## Density of states near the Fermi level, net spin moment per atom and degree of spin polarisation near the Fermi level in crystals of space group Cmmm

I ran LDA (VWN) calculations in FLEUR MaX-R8.1 for 13 crystals of space group Cmmm, and the table collects the resulting density of states near the Fermi level, net spin moment per atom and degree of spin polarisation near the Fermi level. All structures were first relaxed with PBEsol, and the calculations start from those. Unlike the other values, the mean atomic mass comes straight from the chemical formula.

\begin{tabular}{lrrrr}
\hline
crystal & DOS within 0.2 eV of the Fermi level (states/eV per atom) & mean atomic mass (u) & net moment per atom (μB) & degree of spin polarisation (\%) \\
\hline
MnFe2Ni5 & 1.07 & 58 & 1.310 & 6.78 \\
MnFeNiPt & 1.59 & 91 & 1.467 & 11.68 \\
MnNi2Pd2Pt3 & 1.44 & 121 & 0.608 & 15.07 \\
MnFe2Ni2Pt3 & 1.04 & 109 & 1.374 & 17.92 \\
MnCr2Ni2Pt3 & 1.50 & 108 & 0.927 & 22.20 \\
MnFePdPt & 1.14 & 103 & 1.740 & 26.34 \\
MnCo2Ni5 & 1.30 & 58 & 1.081 & 29.65 \\
FePt3 & 1.03 & 160 & 0.985 & 33.86 \\
MnFe7 & 1.09 & 56 & 1.909 & 42.05 \\
Fe2PdPt & 0.68 & 103 & 1.587 & 42.67 \\
VSnS4 & 0.47 & 50 & 0.161 & 57.13 \\
FeCo & 1.02 & 57 & 2.098 & 61.03 \\
NbVO4 & 0.60 & 35 & 0.293 & 79.08 \\
\hline
\end{tabular}

NbVO4 has the highest degree of spin polarisation near the Fermi level here (79.08 %), while MnFe2Ni5 sits at the other end with 6.78 %. The degree of spin polarisation near the Fermi level and the density of states near the Fermi level largely move against each other: the higher the one, the lower the other, as a rule. The rule does not hold for MnCr2Ni2Pt3 compared with MnFe2Ni5. Its degree of spin polarisation near the Fermi level is higher (22.20 % versus 6.78 %), but its density of states near the Fermi level is higher (1.50 states/eV per atom versus 1.07 states/eV per atom). Splitting the table in two, I get a mean degree of spin polarisation near the Fermi level of 21.46 % for the 8 crystals that contain manganese and of 54.75 % for the rest.